Listed below are 8 films that contain lutetium together with their band gap and ionisation energy, as calculated with PBE in VASP 6.6.1.

```
crystal          crystal structure                    film  band gap (eV)  ionisation energy (eV)
LuScO3(001)                      –  12 Å, O at the surface           3.92                    6.06
LuAlO3(11-20)                  R3c                   7.9 Å           3.60                    6.20
LuYV2O8(100)                 I-4m2                   3.6 Å           3.18                    7.02
LaLu2YO6(11-20)                  –   8 Å, Y at the surface           2.61                    4.43
RbLuSe2(11-20)                R-3m                   4.2 Å           2.51                    5.05
Na2LaLuS4(010)                C2/m                   6.1 Å           1.87                    4.49
Lu2Si3N4O3(100)            P-42_1m                  11.4 Å           1.43                    4.72
LuScBiSb(11-20)                R3m                   4.3 Å           0.50                    4.39
```

The band gap is largest for LuScO3(001) (3.92 eV) and smallest for LuScBiSb(11-20) (0.50 eV). The band gap and the ionisation energy broadly go together: where the band gap is larger, the ionisation energy is usually higher as well. One exception is LuScO3(001): its band gap of 3.92 eV is larger than that of LuYV2O8(100) (3.18 eV), but its ionisation energy, 6.06 eV, is lower than the 7.02 eV of LuYV2O8(100). The pair of LaLu2YO6(11-20) and Lu2Si3N4O3(100) also runs against the trend. The band gap of LaLu2YO6(11-20) is larger, at 2.61 eV compared with 1.43 eV for Lu2Si3N4O3(100), but its ionisation energy of 4.43 eV is lower than the 4.72 eV found for Lu2Si3N4O3(100). A useful split is between the 5 crystals that contain oxygen and the others. The mean band gap is 2.95 eV for the former and 1.63 eV for the latter.